Ran 15 crystals that contain germanium in MACE with MACE-MPA-0. The table lists the resulting density, elastic constant C13 and bulk modulus.

```
crystal       structure  density (g/cm³)  C13 (GPa)  bulk modulus (GPa)
Ni2Ru5Si2Ge2       P3m1             9.07      144.7                 221
AlCoRuGe           P4mm             8.48      138.3                 215
ZrHfGe2O8           I-4             7.01      135.1                 210
ZrSiGeSnO8          I-4             5.74      123.5                 191
Ni2Pt2SiGe        P-6m2            12.64      151.1                 191
TaMo3Si4Ge4        I4mm             8.27       82.6                 185
InCuGe2O6            R3             6.21       71.9                 134
NiPdGe             P3m1             9.19      109.9                 126
YMn6Si4Ge2       P6/mmm             6.27       52.5                 119
Si5Ge5C2           P3m1             4.05       62.2                  86
Si5Ge5Sn2          P3m1             4.30       42.9                  70
In2CdGeP4         I-42m             4.49       54.8                  67
Si5Ge5Pb2          P3m1             5.17       41.8                  62
SrSi2Ge2          P-3m1             4.19       30.3                  46
GeSnPb2           P-4m2             7.07       25.4                  29
```

Density and elastic constant C13 tend to rise together here. There are exceptions. One case that does not fit: GeSnPb2 against Si5Ge5C2. The density of GeSnPb2 is higher (7.07 g/cm³ against 4.05 g/cm³). Its elastic constant C13 is lower (25.4 GPa against 62.2 GPa).